Computed mean nearest-neighbour distance and surface energy of films that contain tin

Covered here: 9 films that contain tin, each with its mean nearest-neighbour distance and surface energy as calculated by SevenNet-0 in SevenNet.

| crystal | crystal structure | film | mean nearest-neighbour distance (Å) | surface energy (J/m²) |
|---|---|---|---|---|
| SnS2(001) | Fd-3m | 10.5 Å | 2.55 | 0.264 |
| SnO2(100) | P4_2/nmc | 7.2 Å | 2.09 | 0.778 |
| CuSn(10-10) | NiAs type | 3.6 Å | 2.58 | 0.481 |
| Mg2SiSnN4(100) | I-4 | 7.1 Å | 1.86 | 2.505 |
| Mg2SnO4(100) | Pbam | 7.8 Å | 2.02 | 1.413 |
| Sn3Te2Se(10-10) | P-3m1 | 7.6 Å | 2.90 | 0.223 |
| Sn3N4(0001) | P6_3/m | 3.4 Å | 2.05 | 0.827 |
| Si3Ge3SnC(010) | Cm | 7.7 Å | 2.18 | 0.680 |
| Li2Au3Sn(010) | C2/m | 6.3 Å | 2.75 | 0.537 |

Mean nearest-neighbour distance and surface energy tend to move in opposite directions here: where the mean nearest-neighbour distance is larger, the surface energy is usually lower. Li2Au3Sn(010) and SnS2(001) run against this tendency: Li2Au3Sn(010) has the larger mean nearest-neighbour distance of the two (2.75 Å against 2.55 Å), yet its surface energy is higher (0.537 J/m² against 0.264 J/m²). Values of surface energy range from 0.223 J/m² for Sn3Te2Se(10-10) up to 2.505 J/m² for Mg2SiSnN4(100).